## Computed volume per atom and elastic constant C12, crystals that contain cadmium

Scope: 12 crystals that contain cadmium. Quantities: volume per atom and elastic constant C12. Method: SevenNet-l3i5, run in SevenNet.

\begin{tabular}{lrr}
\hline
crystal & volume per atom (Å³) & C12 (GPa) \\
\hline
Cs2CdCl4 (I4/mmm) & 35.47 & 8 \\
SrCd (CsCl type) & 33.94 & 14 \\
CdPbTe2 (P3m1) & 41.96 & 22 \\
Mn2ZnCdTe4 (R3m) & 32.46 & 28 \\
Li2ZnCdF6 (R3) & 11.78 & 42 \\
MgZnCd2S4 (P3m1) & 23.90 & 45 \\
CaZnCd2O4 (P3m1) & 16.10 & 79 \\
Mg2Zn2CdO5 (R3m) & 13.21 & 86 \\
CdCoSi2As2 (R3m) & 17.62 & 103 \\
Sc4ZnCdO8 (F-43m) & 12.84 & 112 \\
ZnCd4O5 (R-3m) & 12.97 & 116 \\
CdNi2Ru (Heusler) & 13.81 & 164 \\
\hline
\end{tabular}

Of all entries, CdPbTe2 has the largest volume per atom (41.96 Å³). The smallest belongs to Li2ZnCdF6 (11.78 Å³). Crystals with a larger volume per atom mostly have a lower elastic constant C12.

The tendency does not hold for CdCoSi2As2 and Li2ZnCdF6. Although CdCoSi2As2 has the larger volume per atom, 17.62 Å³ against 11.78 Å³, its elastic constant C12 of 103 GPa is higher than the 42 GPa of Li2ZnCdF6. Averaged over the 4 crystals that contain oxygen, the volume per atom is 13.78 Å³. Over the remaining crystals it is 26.37 Å³.